Table of longitudinal speed of sound, shear modulus, Poisson's ratio and volume per atom for crystals of space group Cc that contain oxygen

The table below lists the longitudinal speed of sound, shear modulus, Poisson's ratio and volume per atom I have calculated so far for 8 crystals of space group Cc that contain oxygen, using MACE-MPA-0 in MACE.

| crystal | longitudinal speed of sound (km/s) | shear modulus (GPa) | Poisson's ratio | volume per atom (Å³) |
|---|---|---|---|---|
| YNbCd2O6 | 3.832 | 11.80 | 0.413 | 15.4 |
| Al2Ga2CO4 | 6.543 | 48.94 | 0.281 | 13.2 |
| ScBSO2 | 7.485 | 44.78 | 0.329 | 12.7 |
| Ti2N2O | 8.595 | 90.81 | 0.303 | 10.7 |
| ScBS2O | 7.068 | 43.14 | 0.298 | 15.0 |
| Mg2SiGeO6 | 7.187 | 67.99 | 0.225 | 11.0 |
| Sc4Ga2Ge3O15 | 7.071 | 58.83 | 0.311 | 12.5 |
| GeCO4 | 4.891 | 23.45 | 0.273 | 13.1 |

On the whole, a smaller volume per atom is mostly found in the crystals whose shear modulus is higher. The trend fails for Al2Ga2CO4 and ScBSO2. Al2Ga2CO4 leads in shear modulus, 48.94 GPa to 44.78 GPa, and yet its volume per atom of 13.2 Å³ is larger than the 12.7 Å³ of ScBSO2. The shear modulus ranges from 11.80 GPa for YNbCd2O6 to 90.81 GPa for Ti2N2O. Whether all of these crystals can actually be made is not shown by calculations like these, and some of them exist only on paper.